This table reports the net spin moment per atom and volume per atom of 10 crystals of space group Amm2, calculated with PBE+U using VASP. No calculation is involved in the mean atomic mass, which follows from the composition given by the formula.

| crystal | net moment per atom (μB) | volume per atom (Å³) | mean atomic mass (u) |
|---|---|---|---|
| MgV2Mn2O8 | 0.000 | 13.01 | 28.00 |
| SrTa4V2O16 | 0.000 | 12.60 | 50.84 |
| LiV6O15F | 0.000 | 12.40 | 24.85 |
| Ba3LaCr2O8 | 0.071 | 14.84 | 55.92 |
| Sr6V3MnO14 | 0.167 | 13.12 | 39.89 |
| Na4FeCu3F12 | 0.201 | 13.46 | 28.32 |
| K4FeCu3F12 | 0.201 | 14.31 | 31.54 |
| Rb4FeCu3F12 | 0.201 | 15.16 | 40.82 |
| Sr2LaNi4O8 | 0.233 | 13.80 | 45.13 |
| Ba3LaMn2O8 | 0.500 | 14.92 | 56.34 |

Despite nearly equal volume per atom (14.84 Å³ for Ba3LaCr2O8, 14.92 Å³ for Ba3LaMn2O8), these two crystals differ clearly in net spin moment per atom (0.071 μB and 0.500 μB). Crystals with a larger volume per atom tend to have a larger net spin moment per atom as well. One deviation concerns Ba3LaCr2O8 and Na4FeCu3F12, where the volume per atom is larger for Ba3LaCr2O8 (14.84 Å³, compared with 13.46 Å³ for Na4FeCu3F12) but the net spin moment per atom of Ba3LaCr2O8 (0.071 μB) is smaller than that of Na4FeCu3F12 (0.201 μB). Likewise, Rb4FeCu3F12 shows the larger volume per atom when compared with Sr2LaNi4O8 (15.16 Å³ and 13.80 Å³, respectively), but its net spin moment per atom is smaller (0.201 μB against 0.233 μB).

From calculations of this kind alone, it is not clear that all of these crystals can be made, and some exist only on paper.